## A data brief on films with (11-20) faces: mean nearest-neighbour distance and surface energy

For 10 films with (11-20) faces, the mean nearest-neighbour distance and surface energy were calculated with CHGNet 0.3.0, using the chgnet package, and are listed in the table.

| crystal | crystal structure | film | mean nearest-neighbour distance (Å) | surface energy (J/m²) |
|---|---|---|---|---|
| AlN(11-20) | wurtzite | 4.7 Å | 1.8311 | 1.7 |
| AlCo(11-20) | R-3m | 5.4 Å | 2.4015 | 1.7 |
| PtRh(11-20) | R-3m | 5.5 Å | 2.6558 | 1.6 |
| AuPd(11-20) | R-3m | 4.3 Å | 2.7304 | 0.9 |
| LiNbS2(11-20) | P6_3/mmc | 6.7 Å | 2.4491 | 0.8 |
| Si3C(11-20) | P3m1 | 10.1 Å | 1.9934 | 0.7 |
| InCuO2(11-20) | R-3m | 5.0 Å | 1.8952 | 0.5 |
| ZnS(11-20) | wurtzite | 7.7 Å | 2.3016 | 0.4 |
| ZnHgTeSe(11-20) | R3m | 4.4 Å | 2.5233 | 0.1 |
| Zn2CdTe3(11-20) | P3m1 | 4.5 Å | 2.6221 | 0.1 |

The mean nearest-neighbour distance does not follow the surface energy in any clear way across this set. The mean nearest-neighbour distance is largest for AuPd(11-20) and smallest for AlN(11-20), with values of 2.7304 Å and 1.8311 Å.